## Calculated mean nearest-neighbour distance, formation energy and density for crystals that contain zirconium

This table covers 12 crystals that contain zirconium. Listed are mean nearest-neighbour distance, formation energy and density, calculated at the PBE level with CP2K. Mean atomic mass is taken from the formula and is not an output of the calculations.

```
crystal	mean atomic mass (u)	mean nearest-neighbour distance (Å)	formation energy (eV/atom)	density (g/cm³)
ZrGe3O8 (P2/c)	36	1.934	-1.851	5.02
ZrHf3O8 (P-42m)	63	2.053	-3.531	9.27
ZrNbO4 (P2_1/m)	41	2.055	-2.825	6.08
ZrHfO4 (I-4m2)	56	2.067	-3.505	6.49
ZrTiPb2O6 (R3m)	65	2.078	-2.391	7.73
ZrSi2Ge2C (Cm)	51	2.122	0.136	4.58
Zr7P4O8 (P-1)	47	2.209	-2.348	4.78
Zr2AlP (Pmn2_1)	60	2.605	-0.920	5.51
Zr2Si3Sb (C2/m)	65	2.626	-0.527	5.73
Zr3Hf2Se10 (R-3m)	95	2.684	-1.065	7.07
CaZrSi2Pb2 (Imm2)	100	2.864	-0.053	6.38
ZrWTe8 (P422)	130	2.891	-0.244	6.86
```

In most pairs of crystals, the one with the larger mean nearest-neighbour distance also has the higher formation energy. Compare Zr3Hf2Se10 and ZrSi2Ge2C: Zr3Hf2Se10 has the larger mean nearest-neighbour distance (2.684 Å, 2.122 Å), yet its formation energy of −1.065 eV/atom is lower than that of ZrSi2Ge2C, 0.136 eV/atom. ZrHfO4 and ZrGe3O8 also break the tendency. ZrHfO4 has the larger mean nearest-neighbour distance of the two, 2.067 Å against 1.934 Å, but its formation energy of −3.505 eV/atom is lower than the −1.851 eV/atom of ZrGe3O8.